This brief covers 11 crystals of space group R-3m. Their Fermi velocity, degree of spin polarisation near the Fermi level and maximum atomic spin moment were calculated with r2SCAN, run in VASP. All structures were relaxed with PBE before these calculations.

| crystal | mean Fermi velocity (×10⁵ m/s) | degree of spin polarisation (%) | max. spin moment of an atom (μB) |
|---|---|---|---|
| CeY | 2.18 | 39.67 | 1.000 |
| VCoN2 | 2.21 | 94.79 | 1.374 |
| VCdN2 | 2.23 | 99.73 | 1.051 |
| NaTiS2 | 2.54 | 85.67 | 0.828 |
| VMnN2 | 3.49 | 28.97 | 3.328 |
| CrMoC2 | 3.86 | 23.53 | 2.326 |
| Co3Ir | 3.87 | 65.27 | 2.013 |
| CoRh | 4.19 | 63.30 | 2.150 |
| Mn2TeS | 4.55 | 3.94 | 4.325 |
| NbCrC2 | 4.72 | 26.75 | 2.357 |
| CoMo | 4.96 | 6.11 | 1.655 |

CoMo has the highest Fermi velocity (4.96 ×10⁵ m/s), while CeY has the lowest Fermi velocity (2.18 ×10⁵ m/s). The degree of spin polarisation near the Fermi level and the Fermi velocity broadly run in opposite directions: crystals with a higher degree of spin polarisation near the Fermi level generally have a lower Fermi velocity. For NaTiS2 and CeY the order is different: NaTiS2 has the higher degree of spin polarisation near the Fermi level (85.67 % versus 39.67 %), while its Fermi velocity (2.54 ×10⁵ m/s) is higher than that of CeY (2.18 ×10⁵ m/s). Similarly, Co3Ir has a higher degree of spin polarisation near the Fermi level than VMnN2, at 65.27 % compared with 28.97 %, while its Fermi velocity is higher, at 3.87 ×10⁵ m/s compared with 3.49 ×10⁵ m/s. The 3 crystals that contain vanadium have a mean Fermi velocity of 2.64 ×10⁵ m/s, against 3.86 ×10⁵ m/s for the others.